### Films with (001) faces that contain silicon: work function and density of states near the Fermi level

This entry lists 17 films with (001) faces that contain silicon together with their work function and density of states near the Fermi level, which I obtained from r2SCAN calculations in GPAW 26.7.0. Before these calculations I relaxed the structures with PBEsol.

```
crystal        crystal structure                     film  work function (eV)  DOS within 0.2 eV of the Fermi level (states/eV per atom)
MoSi2(001)                I4/mmm                   15.6 Å                 4.6                                                       0.19
NbSi2(001)                I4/mmm                   16.4 Å                 4.2                                                       0.30
Si(001)                 I4_1/amd                   22.4 Å                 4.4                                                       0.34
ZrSi2(001)                  Fddd                   11.2 Å                 3.3                                                       0.43
HfTiSi4(001)                   –   8 Å, Hf at the surface                 3.6                                                       0.48
WSiGe(001)                     –   8 Å, Ge at the surface                 4.6                                                       0.50
TiSiSn(001)                    –   7 Å, Sn at the surface                 4.1                                                       0.50
NiPdSi2(001)              P2_1/m                    5.8 Å                 4.6                                                       0.51
BaSi(001)                      –  10 Å, Ba at the surface                 2.5                                                       0.61
W3Si4As2(001)                  –  12 Å, As at the surface                 5.0                                                       0.64
Re2SiGe(001)                P2_1                    9.7 Å                 4.7                                                       0.64
TaSi2(001)                I4/mmm                    4.1 Å                 4.4                                                       0.66
MoSi(001)                  P2_13                    9.7 Å                 4.1                                                       0.67
WSiAs(001)                     –   8 Å, As at the surface                 5.0                                                       0.67
TiSi2(001)                     –   8 Å, Ti at the surface                 3.7                                                       0.71
TiSiGe(001)                 C2/c                    6.5 Å                 4.0                                                       0.87
WSi2(001)                 I4/mmm                    3.9 Å                 4.5                                                       1.03
```

There is no clear tendency linking the work function to the density of states near the Fermi level among these crystals. Of all entries, WSi2(001) comes out with the highest density of states near the Fermi level (1.03 states/eV per atom), while MoSi2(001) has the lowest (0.19 states/eV per atom).